Point defects in crystals that contain tellurium, with calculated substitution energy, distance to the site's neighbours and change in volume per atom

The table below lists substitution energy, distance to the site's neighbours and change in volume per atom for 13 point defects in crystals that contain tellurium, calculated with SevenNet-0+D3(BJ) in SevenNet 0.13.0.

| crystal | crystal structure | defect | substitution energy (eV) | mean distance to neighbours (Å) | change in volume (%) |
|---|---|---|---|---|---|
| Zn5CdTe5S | P3m1 | Cu-doped, cell of 48 atoms | 0.6 | 2.5411 | -1.540 |
| GaIn3Te2Se2 | P3m1 | P-doped, cell of 32 atoms | 1.0 | 2.4296 | -1.177 |
| GaIn3TeSe3 | P3m1 | S-doped, cell of 32 atoms | -0.2 | 2.5484 | -0.881 |
| ZrSiTe | P4/nmm | Se-doped, cell of 48 atoms | -0.8 | 2.7483 | -0.877 |
| Ga2TeSe | P-6m2 | Br-doped, cell of 32 atoms | -0.9 | 2.6483 | -0.745 |
| GaInTeSe | P3m1 | Sb-doped, cell of 32 atoms | 0.7 | 2.6098 | 0.077 |
| Bi3SbTe5Se | P1 | Pb-doped, cell of 30 atoms | -0.1 | 3.1640 | 0.085 |
| In3AgP2Te2 | P-4m2 | S-doped, cell of 32 atoms | -0.8 | 2.6261 | 0.299 |
| Te | C2 | Sb-doped, +1.5% biaxial strain in the (11-20) plane, cell of 24 atoms | -0.2 | 3.1013 | 0.428 |
| Bi3Sb3Te5Se4 | Cm | Cl-doped, cell of 30 atoms | -0.8 | 3.1676 | 0.771 |
| Sb4Te3Se3 | P-1 | I-doped, cell of 30 atoms | -0.6 | 3.1304 | 1.345 |
| ZrHf3Te3Se5 | Pm | I-doped, cell of 24 atoms | 0.0 | 2.9548 | 2.168 |
| WMoTeS3 | P3m1 | Bi-doped, cell of 36 atoms | 2.7 | 2.8992 | 3.231 |

The largest change in volume per atom in the table is that of Bi-doped WMoTeS3, at 3.231 %, and the smallest is that of Cu-doped Zn5CdTe5S, at -1.540 %. As a tendency, the crystals whose distance to the site's neighbours is larger also show a larger change in volume per atom. An exception is found in Pb-doped Bi3SbTe5Se and Bi-doped WMoTeS3: the distance to the site's neighbours of Pb-doped Bi3SbTe5Se is larger (3.1640 Å against 2.8992 Å), but its change in volume per atom of 0.085 % is smaller than the 3.231 % of Bi-doped WMoTeS3. All defects are taken as neutral. Their energies are given for exchange of atoms with the pure elements.